# Nitrogen-doped crystals that contain carbon compared by density of states near the Fermi level and substitution energy

The table lists density of states near the Fermi level and substitution energy for 15 nitrogen-doped crystals that contain carbon, all calculated at the PBE level with VASP.

| crystal | crystal structure | defect | DOS within 0.4 eV of the Fermi level (states/eV per atom) | substitution energy (eV) |
|---|---|---|---|---|
| SnC | P3m1 | N-doped, cell of 24 atoms | 0.15 | −0.068 |
| Si3GeSnC3 | P3m1 | N-doped, cell of 32 atoms | 0.18 | 0.176 |
| Ti3NbC4 | R-3m | N-doped, cell of 32 atoms | 0.27 | −1.813 |
| WSi2C3 | P3m1 | N-doped, cell of 48 atoms | 0.31 | −1.156 |
| Si3GeSn2C4 | P3m1 | N-doped, cell of 40 atoms | 0.13 | 0.176 |
| Zr2NbMoC4 | C2/m | N-doped, cell of 32 atoms | 0.34 | −1.390 |
| LiB2C4 | Cmmm | N-doped, cell of 28 atoms | 0.10 | −2.440 |
| Si3Ge2SnC2 | P3m1 | N-doped, cell of 32 atoms | 0.11 | −1.512 |
| Si3GeC2 | Cmc2_1 | N-doped, cell of 24 atoms | 0.20 | 0.233 |
| TaCrMoC3 | P3m1 | N-doped, +1% biaxial strain in the (0001) plane, cell of 24 atoms | 0.45 | −0.924 |
| TiTaC2 | R-3m | N-doped, cell of 28 atoms | 0.31 | −1.215 |
| ZrC | rock salt | N-doped, cell of 32 atoms | 0.16 | −2.084 |
| SiC | Cm | N-doped, cell of 30 atoms | 0.15 | −1.096 |
| Si2GeC | P3m1 | N-doped, cell of 36 atoms | 0.21 | −0.030 |
| Ta4C3 | R3m | N-doped, cell of 28 atoms | 0.30 | −0.621 |

Here the density of states near the Fermi level gives no useful hint about the substitution energy. For these neutral defects, energies are taken with atoms exchanged with the pure elements.